For 8 point defects in crystals that contain silver we give the defect formation energy and density of states near the Fermi level. All values were computed with PBE using CP2K.

| crystal | crystal structure | defect | defect formation energy (eV) | DOS within 0.4 eV of the Fermi level (states/eV per atom) |
|---|---|---|---|---|
| Ag5Pb2O6 | P-31m | Ag vacancy (6-fold site), cell of 25 atoms | 0.5 | 0.093 |
| CaAg4Bi2 | R-3m | Ca-on-Bi antisite, cell of 28 atoms | 0.1 | 0.220 |
| Li2Cd4AgAu | R3m | Li-on-Ag antisite, cell of 32 atoms | −0.6 | 0.312 |
| Li2AgSn | Heusler | Sn vacancy, cell of 31 atoms | 0.9 | 0.331 |
| Al3Ag | P-1 | Ag interstitial, cell of 33 atoms | 2.1 | 0.342 |
| InAgAu3 | P3m1 | In vacancy, cell of 29 atoms | 1.5 | 0.353 |
| CaAg | Cmcm | Ca vacancy, cell of 23 atoms | 1.9 | 0.519 |
| Ti2Ag | I4/mmm | Ti vacancy, cell of 26 atoms | 2.2 | 0.848 |

At 2.2 eV, the defect formation energy of the Ti vacancy in Ti2Ag is the highest in the table. That of the Li-on-Ag antisite in Li2Cd4AgAu, −0.6 eV, is the lowest. Where the defect formation energy is higher, the density of states near the Fermi level is mostly higher too. Compare the Ag vacancy in Ag5Pb2O6 with the Li-on-Ag antisite in Li2Cd4AgAu: the defect formation energy is 0.5 eV and −0.6 eV respectively, so the Ag vacancy in Ag5Pb2O6 has the higher defect formation energy, yet its density of states near the Fermi level is lower (0.093 states/eV per atom against 0.312 states/eV per atom).